**Mean nearest-neighbour distance and electron–phonon coupling constant of crystals of three elements**

Calculated values of mean nearest-neighbour distance and electron–phonon coupling constant are given for 12 crystals of three elements. The calculations used r2SCAN in the unnamed plane-wave code.

| crystal | structure | mean nearest-neighbour distance (Å) | electron–phonon coupling λ |
|---|---|---|---|
| TiTaW2 | P4/mmm | 2.771 | 0.80 |
| BaGa3Cu | I4mm | 2.722 | 0.62 |
| Ti3AlN2 | P6_3/mmc | 2.203 | 0.57 |
| Al2NiPt | Heusler | 2.576 | 0.55 |
| TaNbC2 | P-4m2 | 2.086 | 0.54 |
| Zr2Mo3N5 | P-6m2 | 2.197 | 0.50 |
| Al2RuMo5 | P-4m2 | 2.521 | 0.40 |
| In3Ni2Ag | Cmmm | 2.656 | 0.37 |
| Hf2CN | Pmmn | 2.269 | 0.37 |
| SrGa2Pt3 | P6/mmm | 2.686 | 0.32 |
| In2Ni3Au | P6/mmm | 2.591 | 0.32 |
| NiPdGe2 | Pmc2_1 | 2.396 | 0.28 |

No clear link between the mean nearest-neighbour distance and the electron–phonon coupling constant appears in these data. The largest mean nearest-neighbour distance belongs to TiTaW2 and the smallest mean nearest-neighbour distance to TaNbC2.